Calculated values only: band gaps of 11 crystals that contain zinc, obtained with GPAW 26.7.0 at the PBE0@PBE level. Before these calculations, all structures had been relaxed using PBE. The column for mean atomic mass is taken from the formula of each crystal.

```
crystal,mean atomic mass (u),band gap (eV)
Zn4HgTe5 (Imm2),110.01,2.0
Mg9ZnCd2O12 (C2/m),29.21,4.7
MgZn7O8 (Pm),38.12,3.5
CaZnPt3O8 (R3m),62.98,3.9
Ba2ZnBiAs (Ima2),124.79,1.5
ZnCd2S3 (P3m1),64.40,2.8
MgZnF4 (P-42_1m),27.61,8.0
Mg3Zn5Se7S (Pm),61.54,3.3
MgZn3O4 (Cc),35.56,3.8
MgZnSeS (R3m),50.18,3.3
ZnIn2O4 (spinel),51.29,3.4
```

A higher mean atomic mass tends to come with a smaller band gap in this set. Compare CaZnPt3O8 with MgZnSeS. The mean atomic mass of CaZnPt3O8 is 62.98 u, that of MgZnSeS 50.18 u, and yet the band gap of CaZnPt3O8 (3.9 eV) is larger than that of MgZnSeS (3.3 eV). Splitting the table, the 6 crystals that contain magnesium give a mean band gap of 4.4 eV, and the remaining ones 2.7 eV.